Using r2SCAN as implemented in VASP, the net spin moment per atom, density and volume per atom were computed for 6 crystals of four elements. The table summarizes these values.

| crystal | net moment per atom (μB) | density (g/cm³) | volume per atom (Å³) |
|---|---|---|---|
| Mn2AlCo4Ge (P4/mmm) | 1.141 | 8.10 | 11.41 |
| Co6Ni2Si3Ge (Pm) | 0.393 | 8.10 | 10.73 |
| Mn2FePd4Pt (Pmm2) | 1.641 | 11.09 | 14.72 |
| Li6VBr4Cl4 (I4/mmm) | 0.200 | 3.09 | 19.83 |
| FeCo2NiB4 (Amm2) | 0.089 | 7.38 | 7.76 |
| Mg2Fe3Co3C2 (P-4m2) | 1.035 | 6.13 | 11.29 |

In this set, Mn2FePd4Pt stands at the top in density, with 11.09 g/cm³, and Li6VBr4Cl4 at the bottom, with 3.09 g/cm³. A larger net spin moment per atom usually goes together with a higher density in this table. Not every pair follows this rule. With 0.200 μB against 0.089 μB, Li6VBr4Cl4 has a larger net spin moment per atom than FeCo2NiB4, but its density is lower: 3.09 g/cm³ compared with 7.38 g/cm³.